# Calculated minimum direct gap, ionisation energy, surface energy and mean nearest-neighbour distance of films that contain fluorine

Below are the minimum direct gap, ionisation energy, surface energy and mean nearest-neighbour distance of 9 films that contain fluorine. All values were calculated at the PBE level with GPAW 26.7.0.

| crystal | crystal structure | film | minimum direct gap (eV) | ionisation energy (eV) | surface energy (J/m²) | mean nearest-neighbour distance (Å) |
|---|---|---|---|---|---|---|
| MgZnF4(100) | P-42_1m | 4.7 Å | 4.72 | 8.847 | 0.511 | 1.95 |
| MgF2(001) | Pa-3 | 10.0 Å | 5.45 | 8.222 | 0.731 | 1.98 |
| CaMgF4(010) | Cmmm | 14.3 Å | 5.88 | 8.258 | 0.471 | 2.07 |
| K2PtF6(10-10) | P-3m1 | 10.2 Å | 2.53 | 5.838 | 0.176 | 2.15 |
| CsNaF2(11-20) | R-3m | 3.8 Å | 4.68 | 5.676 | 0.081 | 2.36 |
| Sr2ClF3(11-20) | R3m | 4.2 Å | 5.07 | 6.728 | 0.372 | 2.43 |
| SrF2(111) | fluorite | 16.9 Å | 6.43 | 7.675 | 0.337 | 2.53 |
| BaF2(010) | Pnma | 6.2 Å | 5.59 | 6.646 | 0.463 | 2.56 |
| KF(001) | rock salt | 5.4 Å | 5.03 | 5.933 | 0.176 | 2.65 |

As a rule, though not without exceptions, a higher surface energy goes together with a higher ionisation energy in this table. An exception is BaF2(010): its surface energy (0.463 J/m²) is higher than that of SrF2(111) (0.337 J/m²), yet its ionisation energy (6.646 eV) is lower than that of SrF2(111) (7.675 eV). The highest ionisation energy in the table belongs to MgZnF4(100) (8.847 eV), and the lowest to CsNaF2(11-20) (5.676 eV).